Crystals with the zinc-blende structure: lattice parameters a

For 12 crystals with the zinc-blende structure, the lattice parameters a below were calculated with PBE+D3(BJ) in the unnamed plane-wave code. The mean atomic mass follows directly from the formula and is not a calculated value.

\begin{tabular}{lrr}
\hline
crystal & a (Å) & mean atomic mass (u) \\
\hline
LiF & 4.30 & 12.97 \\
BP & 4.51 & 20.89 \\
CaO & 5.20 & 28.04 \\
BeTe & 5.58 & 68.31 \\
MgSe & 5.91 & 51.64 \\
HgS & 5.92 & 116.33 \\
CuI & 5.97 & 95.22 \\
NaCl & 6.14 & 29.22 \\
HgSe & 6.17 & 139.78 \\
CdTe & 6.52 & 120.00 \\
HgTe & 6.55 & 164.09 \\
PbSe & 6.85 & 143.09 \\
\hline
\end{tabular}

As a tendency, the lattice parameter a is larger where the mean atomic mass is higher. BeTe and NaCl go against it. Although the mean atomic mass of BeTe (68.31 u) is higher than that of NaCl (29.22 u), its lattice parameter a (5.58 Å) is smaller than the 6.14 Å of NaCl. The lattice parameter a ranges from 4.30 Å for LiF to 6.85 Å for PbSe. The lattice parameter a grows at every step along HgS 5.92 Å, HgSe 6.17 Å, HgTe 6.55 Å, where one element moves down its group.